### Formation energy, static permittivity and effective hole mass results for crystals that contain cadmium

For 11 crystals that contain cadmium, the formation energy, static permittivity and effective hole mass were calculated at the r2SCAN level in the unnamed code. The results are tabulated below.

<table>
<tr><th>crystal</th><th>formation energy (eV/atom)</th><th>static relative permittivity</th><th>hole mass (mₑ)</th></tr>
<tr><td>MgCdS2 (P3m1)</td><td>−1.2455</td><td>7.5</td><td>0.6</td></tr>
<tr><td>CaMg2ZnCd2Se6 (Cm)</td><td>−1.1931</td><td>8.3</td><td>0.6</td></tr>
<tr><td>MgZnCdO3 (Cm)</td><td>−1.8548</td><td>8.4</td><td>0.8</td></tr>
<tr><td>MgCd2Se2S (I-4m2)</td><td>−1.0146</td><td>8.4</td><td>0.4</td></tr>
<tr><td>MgBe4CdTe6 (P3)</td><td>−0.5165</td><td>8.7</td><td>0.4</td></tr>
<tr><td>Be3CdSeS3 (R3m)</td><td>−0.9388</td><td>8.7</td><td>0.5</td></tr>
<tr><td>GaCd2AgS4 (I-42m)</td><td>−0.7402</td><td>9.1</td><td>0.5</td></tr>
<tr><td>MgZnCdTe3 (P3m1)</td><td>−0.7115</td><td>9.5</td><td>0.3</td></tr>
<tr><td>ZnCd3Se2S2 (Cmm2)</td><td>−0.8092</td><td>9.6</td><td>0.3</td></tr>
<tr><td>MgZnCd2Te4 (Pm)</td><td>−0.6754</td><td>9.6</td><td>0.3</td></tr>
<tr><td>Cd2SiGeP4 (I-4)</td><td>−0.2306</td><td>12.7</td><td>0.3</td></tr>
</table>

The static permittivity ranged from 7.5 for MgCdS2 to 12.7 for Cd2SiGeP4. In most cases, the crystals with the larger effective hole mass showed the lower static permittivity.

Against the tendency, Be3CdSeS3 shows a larger effective hole mass than MgCd2Se2S (0.5 mₑ vs. 0.4 mₑ), while its static permittivity is higher (8.7 vs. 8.4). Averaged over the 7 crystals that contain magnesium, the static permittivity was 8.6. For the rest it was 10.0.